## Calculated elastic constant C11 and Debye temperature of crystals of space group P3m1

The entries of the following table give the elastic constant C11 and Debye temperature of 8 crystals of space group P3m1, as computed with PET-OMAD-S in UPET. The column for the mean atomic mass requires no calculation, as its values are determined by the chemical formula alone.

| crystal | mean atomic mass (u) | C11 (GPa) | elastic Debye temperature (K) |
|---|---|---|---|
| Al2BP3 | 26.3 | 159.5 | 580.4 |
| Al2Ga4P3N3 | 39.0 | 181.0 | 482.7 |
| MgZnSeS | 50.2 | 86.0 | 285.0 |
| AgGaS2 | 60.4 | 100.0 | 196.1 |
| Zr3Hf2TiN6 | 63.5 | 425.3 | 573.2 |
| Ti2NbW3N6 | 68.7 | 532.6 | 635.6 |
| HfNbWC3 | 81.9 | 485.9 | 535.8 |
| ZrTa2MoC2 | 95.5 | 382.3 | 362.0 |

Sorting the crystals by elastic constant C11 reveals a general tendency for the Debye temperature to be higher where the elastic constant C11 is higher. Comparing HfNbWC3 with Al2BP3 shows a departure from the tendency: HfNbWC3 has the higher elastic constant C11 (485.9 GPa versus 159.5 GPa) but the lower Debye temperature (535.8 K versus 580.4 K). The elastic constant C11 ranges from 86.0 GPa for MgZnSeS to 532.6 GPa for Ti2NbW3N6.